### A table of band gaps for crystals that contain scandium

The following table gives 12 crystals that contain scandium together with their band gaps, as obtained from PBE calculations run in VASP. Before these calculations, the structures had been relaxed with another method, PBEsol. The mean atomic mass was not obtained from the calculations but simply worked out from each formula.

| crystal | band gap (eV) | mean atomic mass (u) |
|---|---|---|
| ScTe (NiAs type) | 0.00 | 86.3 |
| Sc2V2CuIr (P4/mmm) | 0.00 | 74.6 |
| ScVInC (P-6m2) | 0.00 | 55.7 |
| ScAlAg2 (Heusler) | 0.00 | 71.9 |
| Sc2V2CoCu (P4/mmm) | 0.00 | 52.4 |
| Y6ScAlN8 (C2/m) | 0.20 | 44.8 |
| Sc2GeS4 (I-4m2) | 0.26 | 41.5 |
| Sc2Cd3O6 (R3m) | 1.03 | 47.6 |
| Sc2Zn2GaInO8 (Cm) | 1.83 | 38.1 |
| CaScTlN2 (R3m) | 1.85 | 63.5 |
| ScInO3 (R3c) | 2.93 | 41.6 |
| LaYSc2O6 (P-3m1) | 3.30 | 41.4 |

In band gap, Sc2Zn2GaInO8 and CaScTlN2 hardly differ (1.83 eV and 1.85 eV). In mean atomic mass, on the other hand, they are clearly different (38.1 u and 63.5 u). Crystals with a larger band gap tend to have a lower mean atomic mass, although the trend is not strict.

One exception is worth pointing out: CaScTlN2 has a larger band gap than Y6ScAlN8 (1.85 eV against 0.20 eV), but its mean atomic mass is higher, 63.5 u compared with 44.8 u. If we separate out the 4 crystals that contain oxygen, their band gap averages 2.27 eV, against 0.29 eV for the others.

It is worth knowing that PBE usually gives band gaps smaller than those found by measurement.